Results for crystals of space group P4/mmm that contain nitrogen: Fermi velocity and density of states near the Fermi level

Values of Fermi velocity and density of states near the Fermi level for 7 crystals of space group P4/mmm that contain nitrogen are given below. They were calculated with VASP 6.6.1 at the rSCAN level. Structures were taken from an earlier relaxation with PBEsol. The mean atomic mass needs no calculation. It is fixed by the formula.

```
crystal  mean Fermi velocity (×10⁵ m/s)  DOS within 0.2 eV of the Fermi level (states/eV per atom)  mean atomic mass (u)
ZrHfN2                             10.4                                                      0.299                  74.4
TaNbCN                              8.9                                                      0.390                  75.0
HfNbN2                              8.4                                                      0.427                  74.9
TiNbN2                              7.8                                                      0.454                  42.2
HfTiN2                              7.5                                                      0.398                  63.6
TaWCN                               6.7                                                      0.487                  97.7
HfRuN2                              3.8                                                      0.489                  76.9
```

Where the density of states near the Fermi level is higher, the Fermi velocity is mostly lower. Compare HfNbN2 with HfTiN2. The density of states near the Fermi level is 0.427 states/eV per atom for HfNbN2 and 0.398 states/eV per atom for HfTiN2. The Fermi velocity is 8.4 ×10⁵ m/s for HfNbN2 and 7.5 ×10⁵ m/s for HfTiN2, so HfNbN2 has the higher Fermi velocity despite its higher density of states near the Fermi level. TaWCN and HfRuN2 have nearly the same density of states near the Fermi level, 0.487 states/eV per atom and 0.489 states/eV per atom. Their Fermi velocities differ clearly: 6.7 ×10⁵ m/s against 3.8 ×10⁵ m/s. HfRuN2 and ZrHfN2 mark the two ends of the density of states near the Fermi level range. The value is 0.489 states/eV per atom for HfRuN2 and 0.299 states/eV per atom for ZrHfN2.